For 6 crystals of space group I-4m2 that contain fluorine, the lattice parameter c and band gap were calculated with PBEsol in GPAW 26.7.0. The values are collected in the following table.

```
crystal   c (Å)  band gap (eV)
KInF4    3.2865          4.084
KGaF4    3.4509          4.891
CsGaF4   3.9194          5.308
KScF4    3.3116          5.978
KAlF4    3.5602          6.449
CsAlF4   4.0300          6.664
```

With 4.0300 Å, the lattice parameter c of CsAlF4 is the largest in the table. That of KInF4, 3.2865 Å, is the smallest. In general, a larger lattice parameter c goes with a larger band gap, although the trend is not strict. The trend does not hold for KGaF4 and KScF4. Although the lattice parameter c of KGaF4 is larger, at 3.4509 Å compared with 3.3116 Å, its band gap is smaller: 4.891 eV against 5.978 eV. KInF4 and KScF4 have nearly the same lattice parameter c, 3.2865 Å and 3.3116 Å, but clearly different values of band gap, 4.084 eV and 5.978 eV.